### Computed values for crystals of space group Pm: formation energy and transverse speed of sound

Below are the formation energy and transverse speed of sound of 12 crystals of space group Pm. All values come from calculations with SevenNet-l3i5 in SevenNet 0.13.0.

| crystal | formation energy (eV/atom) | transverse speed of sound (km/s) |
|---|---|---|
| Nb3AlGa2N8 | −0.680 | 2.615 |
| Pd2PtRuSi4 | −0.607 | 2.278 |
| NiRu3Si3Ge | −0.511 | 2.903 |
| CoNi3Si3Ge | −0.460 | 2.568 |
| Ti3MoSi4 | −0.708 | 3.878 |
| Sr2CaMgC4O12 | −2.201 | 2.735 |
| HfSi5N8 | −1.091 | 3.733 |
| Ca2ZrSnO6 | −2.618 | 3.109 |
| Zn2Cd2Se3S | −0.661 | 1.819 |
| Hf2TiMoSi4 | −0.699 | 3.016 |
| Fe2Te3S | −0.227 | 2.199 |
| HfTiRu2N2 | −0.658 | 2.485 |

The highest transverse speed of sound belongs to Ti3MoSi4, at 3.878 km/s. The lowest transverse speed of sound belongs to Zn2Cd2Se3S, at 1.819 km/s. Crystals with a higher transverse speed of sound tend to have a lower formation energy, though not without exception. The trend does not hold for CoNi3Si3Ge and Zn2Cd2Se3S. Although CoNi3Si3Ge has the higher transverse speed of sound, 2.568 km/s compared with 1.819 km/s, its formation energy of −0.460 eV/atom is higher than that of Zn2Cd2Se3S, −0.661 eV/atom. If we take only the 6 crystals that contain silicon, the mean transverse speed of sound is 3.063 km/s. The crystals outside this group give a mean of 2.494 km/s.